Films that contain fluorine and their calculated electron affinity, minimum direct gap and ionisation energy

The table below lists the electron affinity, minimum direct gap and ionisation energy of 10 films that contain fluorine, all calculated with r2SCAN in VASP. The crystal structures had been relaxed beforehand with PBEsol.

| crystal | crystal structure | film | electron affinity (eV) | minimum direct gap (eV) | ionisation energy (eV) |
|---|---|---|---|---|---|
| LiAlF4(110) | – | 9 Å, F at the surface | 2.6 | 7.580 | 10.14 |
| KSbF6(001) | Fm-3m | 4.5 Å | 3.6 | 6.349 | 9.91 |
| TiTl2F6(11-20) | P-3m1 | 8.8 Å | 4.1 | 3.906 | 8.01 |
| CsHF2(100) | I4/mcm | 9.2 Å | 0.6 | 7.226 | 7.87 |
| PbF2(010) | Pnma | 5.8 Å | 1.5 | 4.890 | 6.39 |
| BaZnF4(110) | Cmc2_1 | 12.1 Å | 1.1 | 5.291 | 6.37 |
| ZrSiN2F2(010) | – | 7 Å, F at the surface | 3.0 | 3.167 | 6.15 |
| AgHF2(11-20) | R-3m | 9.3 Å | 3.8 | 2.181 | 5.94 |
| BaIF(100) | P4/nmm | 9.2 Å | 1.0 | 4.456 | 5.44 |
| SrZnAsF(100) | – | 8 Å, As at the surface | 2.3 | 1.469 | 3.77 |

Across the table, the minimum direct gap ranges from 1.469 eV for SrZnAsF(100) to 7.580 eV for LiAlF4(110). On the whole, crystals with a higher ionisation energy also tend to have a larger minimum direct gap, although the trend is not without exceptions. TiTl2F6(11-20) and BaZnF4(110) go against this tendency: with an ionisation energy of 8.01 eV, TiTl2F6(11-20) exceeds BaZnF4(110) (6.37 eV) in this respect, yet its minimum direct gap, 3.906 eV, is smaller than that of BaZnF4(110), 5.291 eV. The same holds for ZrSiN2F2(010) relative to BaIF(100), where the ionisation energy is higher for ZrSiN2F2(010) (6.15 eV versus 5.44 eV) while the minimum direct gap is smaller for ZrSiN2F2(010), at 3.167 eV against 4.456 eV. A similar ionisation energy, 8.01 eV for TiTl2F6(11-20) and 7.87 eV for CsHF2(100), does not mean a similar minimum direct gap here: the values are 3.906 eV and 7.226 eV.